### Calculated effective hole mass and net spin moment per atom for crystals that contain sulfur

The table below lists the effective hole mass and net spin moment per atom of 6 crystals that contain sulfur, all calculated with PBE in CP2K. Before these calculations, all structures were relaxed with PBEsol.

| crystal | hole mass (mₑ) | net moment per atom (μB) |
|---|---|---|
| Cu2SeSO8 (Amm2) | 1.83 | 0.167 |
| MnAg2GeS4 (I-42m) | 0.68 | 0.625 |
| MnCd2S3 (Imm2) | 0.27 | 0.833 |
| Ba2CrHgS4 (P4/mmm) | 0.26 | 0.000 |
| Sr2CrHgS4 (P4/mmm) | 0.19 | 0.000 |
| Ca2CrHgS4 (P4/mmm) | 0.14 | 0.000 |

Sorting the table by net spin moment per atom shows the effective hole mass mostly rising with it, so crystals with a larger net spin moment per atom usually have a larger effective hole mass. The tendency does not hold for MnCd2S3 and Cu2SeSO8. Although the net spin moment per atom of MnCd2S3 is larger (0.833 μB against 0.167 μB), its effective hole mass is smaller than that of Cu2SeSO8 (0.27 mₑ against 1.83 mₑ). For the 3 crystals that contain chromium, the net spin moment per atom averages 0.000 μB, whereas the other crystals come to 0.542 μB on average.